Band gap and electron affinity across sheets that contain indium

This table holds band gap and electron affinity for 6 sheets that contain indium. The values come from PBE calculations in VASP 6.6.1. Structure relaxation was done separately, with PBEsol.

| crystal | band gap (eV) | electron affinity (eV) |
|---|---|---|
| In2Cd2O5 | 1.0 | 6.728 |
| Zn2In2O5 | 1.5 | 6.552 |
| InSe | 1.7 | 4.240 |
| Ga5In3Se8 | 1.8 | 4.072 |
| InS | 2.0 | 4.414 |
| GaInS2 | 2.1 | 4.192 |

GaInS2 has the largest band gap in the table (2.1 eV), and In2Cd2O5 has the smallest (1.0 eV). The electron affinity tends to be smaller where the band gap is larger. InS runs against this: its band gap is larger than that of InSe (2.0 eV against 1.7 eV), but its electron affinity is larger (4.414 eV against 4.240 eV).